# Calculated work function and density of states near the Fermi level for films that contain silicon

For 8 films that contain silicon, the work function and density of states near the Fermi level were calculated with PBEsol in GPAW, and the results are collected below. Before these calculations, the structures were relaxed with PBE, which is not the method used for the values themselves.

```
crystal,crystal structure,film,work function (eV),DOS within 0.2 eV of the Fermi level (states/eV per atom)
TiSi2(001),Fddd,10.7 Å,3.8,0.58
VSi2(0001),P6_222,6.4 Å,4.3,1.10
TiTaSiGe(010),Cm,7.1 Å,4.3,0.82
WMoSi4(100),Cmmm,4.6 Å,4.4,0.70
NiSi(001),Pnma,11.2 Å,4.5,0.39
NbReSi(10-10),P-62m,17.8 Å,4.5,0.56
TaIrSi2(100),Pmn2_1,10.3 Å,4.6,0.45
PdSi(100),–,"11 Å, Si at the surface",4.9,0.40
```

The work function and the density of states near the Fermi level largely run against each other: a larger work function usually comes with a lower density of states near the Fermi level. One exception is VSi2(0001), which has a larger work function than TiSi2(001) (4.3 eV against 3.8 eV) but a higher density of states near the Fermi level (1.10 states/eV per atom against 0.58 states/eV per atom). The work function ranges from 3.8 eV for TiSi2(001) up to 4.9 eV for PdSi(100).